**Calculated mean nearest-neighbour distance and band gap for single layers that contain bromine**

Here we look at 10 single layers that contain bromine. The table shows their mean nearest-neighbour distance and band gap. We calculated these values with PBE, using GPAW.

```
crystal     mean nearest-neighbour distance (Å)  band gap (eV)
Zn2Br3Cl                                   2.58            3.5
PbBrCl                                     2.98            2.9
Zn2SnBr6                                   2.67            2.8
Hf2BrN2F                                   2.30            2.5
LiCuBr2                                    2.52            2.3
Cr2Br3Cl3                                  2.42            1.6
Ga2PBr                                     2.49            0.0
LaBr2                                      3.06            0.0
FeBr2                                      2.63            0.0
ZrTiAs2Br2                                 2.60            0.0
```

Which crystal has the largest mean nearest-neighbour distance? The answer is LaBr2, with 3.06 Å. The smallest mean nearest-neighbour distance is found for Hf2BrN2F, with 2.30 Å. The band gap does not rise or fall in any clear way with the mean nearest-neighbour distance. For these crystals, the two seem unrelated. The mean nearest-neighbour distance hardly differs between Zn2Br3Cl (2.58 Å) and ZrTiAs2Br2 (2.60 Å). The band gap differs clearly: 3.5 eV for Zn2Br3Cl, 0.0 eV for ZrTiAs2Br2.